Below are the minimum direct gaps of 12 crystals that contain scandium. We calculated them with WC, using Quantum ESPRESSO. Before these calculations, each crystal structure had been relaxed with PBEsol. The mean atomic mass is not a calculated result. It follows directly from the formula.

```
crystal            mean atomic mass (u)  minimum direct gap (eV)
Ca2ScSbO6 (I4/m)                  34.29                    3.849
ScAlN2 (P3m1)                     24.99                    3.229
Sc3Zn2AlO8 (R-3m)                 30.04                    3.207
ScInO3 (R3c)                      41.55                    2.796
Sc2GaInO6 (P-3m1)                 37.04                    2.107
ScAl2InS6 (R3)                    40.61                    2.096
Sc2InN3 (I-4m2)                   41.13                    1.815
Ca2ScVO6 (I4/m)                   27.20                    1.654
YSc2In3N6 (P3m1)                  50.61                    1.606
Sr2ScNbO6 (Pmm2)                  40.91                    1.530
ScAl2InSe6 (R3)                   68.76                    1.334
ScAuSn2O6 (Pmm2)                  57.53                    1.023
```

Of all the crystals here, Ca2ScSbO6 has the largest minimum direct gap: 3.849 eV. At the other end sits ScAuSn2O6, with 1.023 eV. On the whole, a crystal with a higher mean atomic mass has a smaller minimum direct gap. This is a tendency, not a law. ScInO3 is an exception. Its mean atomic mass is higher than that of Ca2ScVO6 (41.55 u against 27.20 u). Yet its minimum direct gap is larger: 2.796 eV against 1.654 eV. ScInO3 and Sr2ScNbO6 have almost the same mean atomic mass: 41.55 u and 40.91 u. Their minimum direct gap differs clearly, 2.796 eV against 1.530 eV.